## Computed values of minimum direct gaps for crystals that contain cadmium

The table lists the minimum direct gaps of 19 crystals that contain cadmium, calculated with PBE in PySCF 2.15.1. Relaxation of the crystal structures had been done with PBEsol before the present calculations. Mean atomic masses are given by the formula of each crystal and are not calculated results.

| crystal | mean atomic mass (u) | minimum direct gap (eV) |
|---|---|---|
| CdHgS2 (R3m) | 94 | 0.212 |
| CdPb3Se4 (R-3m) | 131 | 0.422 |
| CdAs (Pbca) | 94 | 0.505 |
| Cd5Te3Se2 (I-4m2) | 110 | 0.531 |
| CdPb3S4 (R-3m) | 108 | 0.597 |
| CdPb3Te4 (R-3m) | 156 | 0.718 |
| CdS (NiAs type) | 72 | 0.727 |
| CdTe (wurtzite) | 120 | 0.865 |
| CdPbSeS (R3m) | 108 | 0.887 |
| ZnCdTe2 (P3m1) | 108 | 0.925 |
| CaCd2P2 (P-3m1) | 65 | 0.977 |
| ZnCdSeS (Pmm2) | 72 | 0.997 |
| ZnCdTe2 (P-4m2) | 108 | 1.053 |
| Zn3CdTe4 (P-4m2) | 102 | 1.085 |
| CdZnS2 (P3m1) | 60 | 1.421 |
| CdZnS2 (P-4m2) | 60 | 1.484 |
| AlCd2AgS4 (Pmn2_1) | 61 | 1.497 |
| CdS (rock salt) | 72 | 1.905 |
| ZnCdF4 (Cmmm) | 42 | 3.019 |

On the whole, a higher mean atomic mass goes with a smaller minimum direct gap. Compare CdTe and CdHgS2: the first has the higher mean atomic mass, 120 u against 94 u, but its minimum direct gap is larger, 0.865 eV against 0.212 eV.